The mean nearest-neighbour distance and density in the following table were computed in SevenNet 0.13.0 with SevenNet-0, for 19 crystals that contain copper. The mean atomic mass needs no calculation of this kind, since it follows from the formula of each crystal.

| crystal | mean nearest-neighbour distance (Å) | density (g/cm³) | mean atomic mass (u) |
|---|---|---|---|
| Ta3Cu2 (I4/mmm) | 2.7107 | 13.93 | 133.99 |
| TaCu (R-3m) | 2.8051 | 12.87 | 122.25 |
| In8Cu5Au3 (P-3m1) | 2.6691 | 9.19 | 114.20 |
| Cu5Pt3 (P2/m) | 2.6122 | 13.88 | 112.87 |
| Ta3Cu5 (P-6m2) | 2.4602 | 12.20 | 107.57 |
| Zn2AlCuTe4 (I-4) | 2.6240 | 5.28 | 91.46 |
| CuAg2TeS3I (Cm) | 2.4440 | 5.14 | 78.75 |
| Fe2Ni4CuPt (P2/m) | 2.4732 | 10.62 | 75.64 |
| Cu2ICl (P-4m2) | 2.4402 | 5.07 | 72.36 |
| CuBr (Pa-3) | 2.4779 | 5.78 | 71.72 |
| Ga2Cu (CdI2 type) | 2.5463 | 7.25 | 67.66 |
| ZnCu7 (P2/m) | 2.5529 | 8.77 | 63.78 |
| CoCu2 (CdI2 type) | 2.4974 | 9.08 | 62.01 |
| Rb3CuO2 (R-3c) | 2.3649 | 3.98 | 58.66 |
| BaSrCu4O4 (I-4m2) | 1.9911 | 5.61 | 54.31 |
| Al5CoCu3 (P2/m) | 2.4055 | 4.59 | 42.72 |
| Cu2SnF6 (P-31m) | 2.0995 | 4.99 | 39.98 |
| ZnCdCu2F8 (I422) | 1.9848 | 5.27 | 38.07 |
| Mg2ZnCuO4 (P-6m2) | 2.0428 | 4.38 | 30.19 |

Ta3Cu2 has the highest density in the table, 13.93 g/cm³, and Rb3CuO2 the lowest, 3.98 g/cm³. As a rule, a higher density goes with a higher mean atomic mass in this table, with some exceptions.

This does not hold for CoCu2 and CuAg2TeS3I. Although CoCu2 has a higher density, 9.08 g/cm³ against 5.14 g/cm³, its mean atomic mass of 62.01 u is lower than the 78.75 u of CuAg2TeS3I. Although the atoms of CuAg2TeS3I are heavier than those of CoCu2, CuAg2TeS3I has the lower density. The reason is the volume per atom, which is 25.453 Å³ for CuAg2TeS3I and 11.336 Å³ for CoCu2. Zn2AlCuTe4 and ZnCdCu2F8 have nearly the same density (5.28 g/cm³ and 5.27 g/cm³), but clearly different mean atomic masses: 91.46 u against 38.07 u. Taking the 3 crystals that contain tantalum on their own, their density averages 13.00 g/cm³, against 6.80 g/cm³ for the rest.